Calculations with PBE in ABINIT gave the effective electron mass and band gap for 12 crystals of four elements, which are tabulated below.

| crystal | electron mass (mₑ) | band gap (eV) |
|---|---|---|
| Mg2TiSiO6 (R3) | 2.12 | 3.42 |
| Sn3PO4F3 (R3) | 0.89 | 3.86 |
| Sr2ZrHfO6 (Amm2) | 0.60 | 3.57 |
| Y2AlGaO6 (R-3) | 0.56 | 4.79 |
| Li2TaNbO6 (P4mm) | 0.50 | 1.83 |
| PbSbAsO6 (P312) | 0.37 | 1.98 |
| MgZnGe2O6 (R3) | 0.27 | 2.79 |
| Sc3AlGa2N6 (P3m1) | 0.27 | 2.57 |
| Be2InN2Cl (P-6m2) | 0.26 | 0.82 |
| Rb2SnI4Br2 (Imm2) | 0.25 | 0.36 |
| AlGaAg2S4 (Aem2) | 0.15 | 0.35 |
| Al2Ga2AsP3 (Cm) | 0.14 | 1.23 |

Crystals with a larger band gap mostly showed a larger effective electron mass as well. The comparison of Y2AlGaO6 with Mg2TiSiO6 ran counter to this: a band gap of 4.79 eV against 3.42 eV came with an effective electron mass of 0.56 mₑ against 2.12 mₑ, so the effective electron mass of Y2AlGaO6 was smaller. For the 7 crystals that contain oxygen, the mean band gap came to 3.18 eV. For the remaining crystals it came to 1.07 eV. The extremes of the band gap were 4.79 eV for Y2AlGaO6 and 0.35 eV for AlGaAg2S4.